For each of 11 crystals of space group P3m1 that contain selenium, effective hole mass, effective electron mass and lattice parameter a are given. These were obtained with PBE+D3(BJ), run in VASP.

| crystal | hole mass (mₑ) | electron mass (mₑ) | a (Å) |
|---|---|---|---|
| Zn3Te2Se | 0.192 | 0.092 | 4.2107 |
| AlGaSeS | 0.413 | 0.541 | 3.6583 |
| Al2Ga2Te2SeS | 0.308 | 0.162 | 3.8805 |
| W4SeS7 | 0.816 | 0.547 | 3.1687 |
| ZrSn2Se3S3 | 0.826 | 0.505 | 3.7306 |
| Al8Se5S3 | 0.488 | 0.792 | 3.6604 |
| W3MoTe2Se6 | 0.969 | 0.529 | 3.3335 |
| Ga6In2TeSe7 | 0.147 | 0.081 | 3.8735 |
| Al3GaTe2SeS | 0.281 | 0.445 | 3.8613 |
| W2TeSe3 | 0.950 | 0.447 | 3.3332 |
| ZrSn4Se2S8 | 0.580 | 0.576 | 3.6948 |

The lattice parameter a ranges from 3.1687 Å for W4SeS7 to 4.2107 Å for Zn3Te2Se. A larger effective hole mass mostly goes with a smaller lattice parameter a here. Compare ZrSn2Se3S3 (effective hole mass 0.826 mₑ, lattice parameter a 3.7306 Å) with AlGaSeS (effective hole mass 0.413 mₑ, lattice parameter a 3.6583 Å). ZrSn2Se3S3 has the larger effective hole mass, yet the larger lattice parameter a. The mean lattice parameter a is 3.2785 Å for the 3 crystals that contain tungsten and 3.8213 Å for all others.